The table reports density and volume per atom for 6 crystals that contain manganese. These values were not measured but calculated, with revPBE in the unnamed plane-wave code. The column of mean atomic masses is given by the formula of each crystal rather than by the calculations.

```
crystal,mean atomic mass (u),density (g/cm³),volume per atom (Å³)
MnS (rock salt),43,4.1,17.58
MnAs (NiAs type),65,6.4,16.76
MnSb (NiAs type),88,7.0,21.05
MnS (zinc blende),43,4.6,15.74
MnPt (P4/mmm),125,13.4,15.44
MnO (rock salt),35,5.2,11.42
```

The highest density in the table is found for MnPt (13.4 g/cm³), and the lowest density for MnS (rock salt) (4.1 g/cm³). A broad positive relation between mean atomic mass and density is seen: the crystals with a higher mean atomic mass mostly show a higher density. Counter to the trend, MnS (rock salt) shows a density of 4.1 g/cm³, which is lower than the 5.2 g/cm³ found for MnO, even though MnS (rock salt) has the higher mean atomic mass (43 u against 35 u). The lower density of MnS (rock salt) cannot be attributed to lighter atoms, since its atoms are heavier than those of MnO. It arises instead from a larger volume per atom, 17.58 Å³ against 11.42 Å³.